Results for crystals that contain chromium: volume per atom, formation energy and maximum atomic spin moment

This table collects calculated values of volume per atom, formation energy and maximum atomic spin moment for 15 crystals that contain chromium. The calculations used PBE+U as implemented in VASP.

```
crystal      structure  volume per atom (Å³)  formation energy (eV/atom)  max. spin moment of an atom (μB)
ZnCrCoO4          Imma                  10.3                       -1.88                              2.92
CrGa3Ni2O8          P1                  10.8                       -1.96                              2.95
V2Cr4O13          Fmmm                  11.7                       -1.98                              2.43
Cr2Ni2O7          C2/m                  12.0                       -1.54                              1.77
Ba4CaCr5O15       P4/m                  12.3                       -2.52                              2.66
Zn2CrInO5     P6_3/mmc                  12.4                       -1.91                              3.03
NaCr4AgO8         Pmmn                  12.6                       -1.94                              2.94
CrCdNiO4          Cmcm                  13.0                       -1.49                              2.00
Cr4CdO7           C2/c                  14.3                       -1.87                              2.97
MnCr2Ag6F18      P-3m1                  14.9                       -2.05                              3.04
K2Zn2Cr2O7        Pnn2                  17.6                       -1.88                              2.01
CsCrAgF6          Imma                  17.8                       -2.57                              2.87
Ba4CrCuO6         Cmcm                  18.5                       -2.45                              2.91
KCrTlO3           Cmcm                  18.8                       -1.66                              2.04
GdCr6Sn6          Cmmm                  19.0                        0.06                              6.99
```

Of all crystals in the table, GdCr6Sn6 has the largest maximum atomic spin moment, at 6.99 μB. The smallest maximum atomic spin moment belongs to Cr2Ni2O7, at 1.77 μB. Sorting the crystals by maximum atomic spin moment leaves their formation energies without a recognizable pattern. Averaged over the 12 crystals that contain oxygen, the maximum atomic spin moment is 2.55 μB. For the remaining crystals the mean is 4.30 μB.